Results for crystals that contain oxygen: transverse speed of sound and Poisson's ratio

Computed values of the transverse speed of sound and Poisson's ratio are given for 12 crystals that contain oxygen. We used MACE-MPA-0 within MACE 0.3.16.

\begin{tabular}{lrrr}
\hline
crystal & structure & transverse speed of sound (km/s) & Poisson's ratio \\
\hline
Si2GeSnO8 & Pm & 5.08 & 0.24 \\
YTiAl2O6 & P4/mmm & 4.70 & 0.28 \\
Na2AlGaSi4O12 & C2 & 4.52 & 0.25 \\
Sc2GaInO6 & Cm & 3.14 & 0.33 \\
ZnCdO2 & P3m1 & 2.10 & 0.38 \\
Na3Y2ScO6 & C2/m & 3.74 & 0.24 \\
MgZnCd2O4 & Amm2 & 2.16 & 0.38 \\
HfTi2NbO8 & Pmmm & 3.75 & 0.32 \\
Mg6ZnCdO8 & C2/m & 4.25 & 0.26 \\
YAlO3 & cubic perovskite & 4.90 & 0.23 \\
SrCaSn2O6 & Pmm2 & 3.56 & 0.27 \\
GeSnO4 & Pmmm & 3.95 & 0.28 \\
\hline
\end{tabular}

At 5.08 km/s, Si2GeSnO8 shows the highest transverse speed of sound of the set. ZnCdO2 shows the lowest, with 2.10 km/s. We observe an inverse trend between the Poisson's ratio and the transverse speed of sound. Exceptions may occur. YTiAl2O6 and Na3Y2ScO6 run against this trend. YTiAl2O6 has the higher Poisson's ratio (0.28 against 0.24). Yet its transverse speed of sound is higher (4.70 km/s against 3.74 km/s). We separate the 3 crystals that contain cadmium from the rest. Their mean transverse speed of sound is 2.84 km/s, against 4.15 km/s for the others.

Calculations of this kind do not establish that each crystal can be made. Some of these crystals exist only on paper.